Table of lattice parameter b, lattice parameter c and minimum direct gap for crystals of space group Pnma that contain sulfur

The data set covers 8 crystals of space group Pnma that contain sulfur. Their lattice parameter b, lattice parameter c and minimum direct gap are computed values, from PBE+D3(BJ) calculations run in GPAW 26.7.0.

```
crystal   b (Å)  c (Å)  minimum direct gap (eV)
SbSBr    3.9293   9.71                    1.803
BiSBr    4.0538   9.72                    1.963
BiSCl    3.9863   9.75                    1.862
SbSI     4.0571  10.09                    1.661
Bi2S3    3.9765  10.95                    1.262
CuSbS2   3.7681  14.21                    0.992
CuBiS2   3.8944  14.26                    0.730
YCuS2    3.8836  14.30                    1.144
```

The largest lattice parameter c in the table belongs to YCuS2 (14.30 Å), and the smallest to SbSBr (9.71 Å). Sorting the table by lattice parameter c shows that the minimum direct gap is mostly smaller where the lattice parameter c is larger, though not in every case. The trend does not hold for BiSBr and SbSBr. Although BiSBr has the larger lattice parameter c of the two (9.72 Å versus 9.71 Å), its minimum direct gap of 1.963 eV is larger than that of SbSBr (1.803 eV). The 3 crystals that contain copper have a mean lattice parameter c of 14.26 Å. For the remaining entries the mean is 10.04 Å.